**Computed band gap and effective electron mass of selected crystals of space group Amm2 that contain oxygen**

Using PBEsol as implemented in the unnamed plane-wave code, the band gap and effective electron mass of 10 crystals of space group Amm2 that contain oxygen were calculated. The results are shown below.

\begin{tabular}{lrr}
\hline
crystal & band gap (eV) & electron mass (mₑ) \\
\hline
BaCaZr2O6 & 3.374 & 0.743 \\
Nb6PbO16 & 1.672 & 0.542 \\
ZrSnPb2O6 & 2.337 & 0.465 \\
NbPb2BiO6 & 1.566 & 0.553 \\
Ga4SiSnO10 & 2.309 & 0.286 \\
Zn7CdO8 & 0.386 & 0.084 \\
BaCaTi2O6 & 2.151 & 0.683 \\
In4SiSnO10 & 1.275 & 0.224 \\
BaCaHf2O6 & 3.712 & 0.695 \\
ZrHf2SiO8 & 3.489 & 1.143 \\
\hline
\end{tabular}

Where the band gap is larger, the effective electron mass is mostly larger as well. Not every pair follows the pattern. For Ga4SiSnO10 and NbPb2BiO6, the band gaps are 2.309 eV and 1.566 eV, so Ga4SiSnO10 has the larger band gap, yet the effective electron masses are 0.286 mₑ and 0.553 mₑ, and the effective electron mass of Ga4SiSnO10 is the smaller one.